For 10 films that contain niobium, the density of states near the Fermi level and work function were calculated with PBE. The program used was VASP 6.6.1. The table below shows the results. The crystal structures were relaxed beforehand with a different method, PBEsol.

```
crystal,crystal structure,film,DOS within 0.2 eV of the Fermi level (states/eV per atom),work function (eV)
Ti2Nb5Mn3(010),–,"11 Å, Ti at the surface",1.08,4.6
NbPd3(100),I4/mmm,5.8 Å,0.95,4.5
Nb3Si3SnAs2(100),–,"10 Å, Sn at the surface",0.50,4.4
NbN(11-20),WC type,5.9 Å,0.63,4.0
TaNbC2(11-20),P-6m2,9.1 Å,0.56,3.9
ScNbC2(10-10),R-3m,5.5 Å,0.73,3.8
NbMo(100),P2/m,9.3 Å,0.67,3.7
NbC(001),rock salt,11.1 Å,0.36,3.7
NbB(001),Cmcm,6.3 Å,0.35,3.5
Nb2CN(10-10),P-3m1,5.2 Å,0.43,3.5
```

In general, the work function is larger where the density of states near the Fermi level is higher, although there are exceptions. The tendency does not hold for ScNbC2(10-10) and Nb3Si3SnAs2(100). For ScNbC2(10-10), the density of states near the Fermi level is 0.73 states/eV per atom and the work function is 3.8 eV. For Nb3Si3SnAs2(100), they are 0.50 states/eV per atom and 4.4 eV. So ScNbC2(10-10) has the higher density of states near the Fermi level but the smaller work function. NbMo(100) and TaNbC2(11-20) break the tendency too. The density of states near the Fermi level of NbMo(100) is higher, at 0.67 states/eV per atom compared with 0.56 states/eV per atom for TaNbC2(11-20), but its work function is smaller, at 3.7 eV compared with 3.9 eV.